For each of 16 crystals of space group Fm-3m, the table gives the transverse speed of sound, longitudinal speed of sound, elastic constant C44 and Young's modulus, computed with PET-OMAD-S using the UPET code.

| crystal | transverse speed of sound (km/s) | longitudinal speed of sound (km/s) | C44 (GPa) | Young's modulus (GPa) |
|---|---|---|---|---|
| Rb2SeBr6 | 1.287 | 2.281 | 9 | 18 |
| Na6CdI8 | 1.518 | 2.485 | 7 | 22 |
| K2InAgBr6 | 1.528 | 3.157 | 7 | 26 |
| Li3Bi | 1.922 | 3.203 | 38 | 47 |
| Cs2AgSbCl6 | 1.605 | 3.299 | 9 | 28 |
| NaAsF6 | 1.830 | 3.535 | 4 | 23 |
| Cs2NaInF6 | 2.031 | 3.614 | 21 | 51 |
| K2NaInF6 | 2.490 | 4.475 | 16 | 55 |
| Li6MgCl8 | 2.899 | 4.951 | 20 | 46 |
| Sr6SnO8 | 3.213 | 5.615 | 48 | 130 |
| Sr6ZrO8 | 3.371 | 5.832 | 53 | 137 |
| CuW2O6 | 3.443 | 6.794 | 44 | 245 |
| K2TaSbO6 | 4.277 | 7.213 | 94 | 282 |
| K2TaNbO6 | 4.434 | 7.602 | 90 | 287 |
| Rb2NbVO6 | 4.549 | 7.683 | 116 | 286 |
| K2TaVO6 | 4.562 | 7.747 | 108 | 297 |

On the whole, crystals with a higher Young's modulus also have a higher elastic constant C44, though the rule is not strict. The trend is not without exceptions. The Young's modulus of K2InAgBr6 is higher than that of Rb2SeBr6, 26 GPa compared with 18 GPa, but the elastic constant C44 of K2InAgBr6 is lower: 7 GPa against 9 GPa. The same thing happens with K2NaInF6 and Li3Bi, whose Young's moduli are 55 GPa and 47 GPa respectively. Despite the higher Young's modulus, K2NaInF6 ends up with an elastic constant C44 of 16 GPa, which is lower than the 38 GPa of Li3Bi. For elastic constant C44, Rb2NbVO6 sits at the upper end of the table with 116 GPa and NaAsF6 at the lower end with 4 GPa. A mean elastic constant C44 of 97 GPa for the 3 crystals that contain tantalum compares with 30 GPa for all the others.